Table of density of states near the Fermi level and work function for films with (110) faces

The table lists density of states near the Fermi level and work function for 11 films with (110) faces, calculated with LDA in CP2K. Structural relaxation was done beforehand, with r2SCAN.

| crystal | crystal structure | film | DOS within 0.2 eV of the Fermi level (states/eV per atom) | work function (eV) |
|---|---|---|---|---|
| Al4GaCo5(110) | P4/mmm | 8.0 Å | 0.758 | 5.0 |
| ScAl2GaP4(110) | P4/mmm | 5.2 Å | 0.305 | 5.0 |
| CoNiSiGe(110) | Pmm2 | 8.9 Å | 0.640 | 4.9 |
| NiSi(110) | P4/mmm | 9.2 Å | 0.518 | 4.9 |
| InNi(110) | CsCl type | 13.2 Å | 0.568 | 4.8 |
| Al3Cu2Ag(110) | P2/m | 7.1 Å | 0.267 | 4.6 |
| TiFe(110) | CsCl type | 16.5 Å | 0.576 | 4.5 |
| Ti2AlCu(110) | Pmmm | 9.2 Å | 1.141 | 4.5 |
| TiSiGe(110) | F222 | 8.4 Å | 0.577 | 4.1 |
| Sc5As4Se(110) | I4/m | 6.0 Å | 0.400 | 4.0 |
| KHg2(110) | Imma | 4.3 Å | 0.590 | 3.0 |

Averaged over the 3 crystals that contain nickel, the work function is 4.9 eV, against 4.3 eV for the rest. In this table, the density of states near the Fermi level and the work function are not related in any clear way.